# Crystals of space group Cmmm: calculated volume per atom and density

The table lists the volume per atom and density of 13 crystals of space group Cmmm, calculated at the PBE level with VASP. The mean atomic mass is fixed by the chemical formula and therefore does not depend on the calculations.

| crystal | volume per atom (Å³) | mean atomic mass (u) | density (g/cm³) |
|---|---|---|---|
| Hg | 39.2 | 201 | 8.50 |
| MoP | 14.6 | 63 | 7.23 |
| Ge2Sb2Se | 24.1 | 94 | 6.45 |
| PdIrSi4 | 18.7 | 68 | 6.07 |
| GaIn3P4 | 20.2 | 67 | 5.52 |
| Li4TaO | 12.0 | 37 | 5.19 |
| As3O2 | 17.5 | 51 | 4.86 |
| Y4I | 34.7 | 97 | 4.62 |
| BaMg3F8 | 12.8 | 30 | 3.92 |
| Na2Ru | 20.9 | 49 | 3.90 |
| Mg3Sn2N2 | 24.6 | 48 | 3.26 |
| ScS4 | 19.7 | 35 | 2.92 |
| LiAl4O | 17.7 | 22 | 2.04 |

The highest density in the table, 8.50 g/cm³, belongs to Hg, and the lowest, 2.04 g/cm³, to LiAl4O. Crystals with a higher density tend to have a higher mean atomic mass. This tendency is not without exceptions. Although MoP has the higher density (7.23 g/cm³ against 4.62 g/cm³ for Y4I), its mean atomic mass of 63 u is lower than that of Y4I, 97 u. Although the atoms of Y4I are heavier, it is the less dense of the two because they occupy more space, with a volume per atom of 34.7 Å³ compared with 14.6 Å³ for MoP.